# Computed phonon-limited electron mobility at 300 K, phonon-limited hole mobility at 300 K and c-axis thermal expansion coefficient at 300 K for crystals of three elements

The table lists the phonon-limited electron mobility at 300 K, phonon-limited hole mobility at 300 K and c-axis thermal expansion coefficient at 300 K of 7 crystals of three elements, calculated with PBEsol in Quantum ESPRESSO 7.5. The mobility also draws on other calculations: HSE06 bands from VASP, and GGA electron–phonon couplings from Quantum ESPRESSO.

| crystal | electron mobility at 300 K (cm²/(V s)) | hole mobility at 300 K (cm²/(V s)) | c-axis thermal expansion coefficient at 300 K (×10⁻⁶/K) |
|---|---|---|---|
| MgZnSe2 (P3m1) | 458.38 | 34 | 1.4 |
| Al2InN3 (P3m1) | 788.04 | 26 | 2.6 |
| InAlN2 (R3m) | 1195.34 | 49 | 2.9 |
| GaInN2 (R3m) | 2590.74 | 86 | 3.1 |
| GaBP2 (P-4m2) | 1197.93 | 635 | 4.7 |
| ZnBeS2 (P3m1) | 78.50 | 53 | 5.1 |
| Sc2GaN3 (I4/mmm) | 234.97 | 166 | 6.3 |

The phonon-limited hole mobility at 300 K is usually higher where the c-axis thermal expansion coefficient at 300 K is larger. Compared with MgZnSe2, Al2InN3 has a larger c-axis thermal expansion coefficient at 300 K (2.6 ×10⁻⁶/K versus 1.4 ×10⁻⁶/K) and yet a lower phonon-limited hole mobility at 300 K (26 cm²/(V s) versus 34 cm²/(V s)). The c-axis thermal expansion coefficient at 300 K is largest for Sc2GaN3, at 6.3 ×10⁻⁶/K, and smallest for MgZnSe2, at 1.4 ×10⁻⁶/K. A mean c-axis thermal expansion coefficient at 300 K of 4.7 ×10⁻⁶/K holds for the 3 crystals that contain gallium, compared with 3.0 ×10⁻⁶/K for the remaining ones.